Volume per atom, minimum optical phonon frequency, maximum zone-centre phonon frequency without LO shift and density of crystals of space group Pm

For 15 crystals of space group Pm, the volume per atom, minimum optical phonon frequency, maximum zone-centre phonon frequency without LO shift and density were calculated with PET-OMat-S, using UPET 0.3.1. The values are given in the table below.

```
crystal      volume per atom (Å³)  min. optical phonon at Γ (cm⁻¹)  max. phonon at Γ, no LO shift (cm⁻¹)  density (g/cm³)
Si5Sn2Pb                    26.25                               47                                   456            4.626
HfVW2Si4                    14.77                               77                                   444            9.969
B4Sb2AsP                    15.42                              121                                   725            5.286
HfTa3Si4                    15.78                              112                                   436           10.969
Pd3IrSi4                    14.92                               80                                   393            8.681
In3BAs2P2                   23.73                              -90                                   551            4.960
ZrTiNi2Si4                  13.81                              117                                   410            5.542
Si8Ge5C3                    17.53                             -561                                   743            3.693
Ni2Cu3Ag                    12.39                               80                                   267            9.286
YScGa2N4                    13.95                               98                                   655            4.901
Ta2WMoP4                    15.46                              114                                   405           10.276
NbCo4Ni3Si4                 11.65                               66                                   446            7.330
Co3PtSi3Ge                  13.05                              102                                   422            8.410
Mo2SiGe3                    15.64                              103                                   369            7.746
GeSn5N8                     16.14                             -155                                   777            5.719
```

As a rule, the crystals with the higher density are those with the lower maximum zone-centre phonon frequency without LO shift. This does not hold for HfTa3Si4 and Mo2SiGe3. The density of HfTa3Si4 is higher (10.969 g/cm³ against 7.746 g/cm³), but its maximum zone-centre phonon frequency without LO shift is higher (436 cm⁻¹ against 369 cm⁻¹). Similarly, the tendency is not reproduced in the comparison of GeSn5N8 with Si5Sn2Pb. Of the two, GeSn5N8 has the higher density (5.719 g/cm³, compared with 4.626 g/cm³ for Si5Sn2Pb), while its maximum zone-centre phonon frequency without LO shift (777 cm⁻¹) is higher than that of Si5Sn2Pb (456 cm⁻¹). Of the crystals listed, HfTa3Si4 has the highest density, at 10.969 g/cm³, and Si8Ge5C3 the lowest, at 3.693 g/cm³. A negative entry in the phonon frequency table stands for an imaginary frequency. Where one occurs, the structure is regarded as not stable in this form.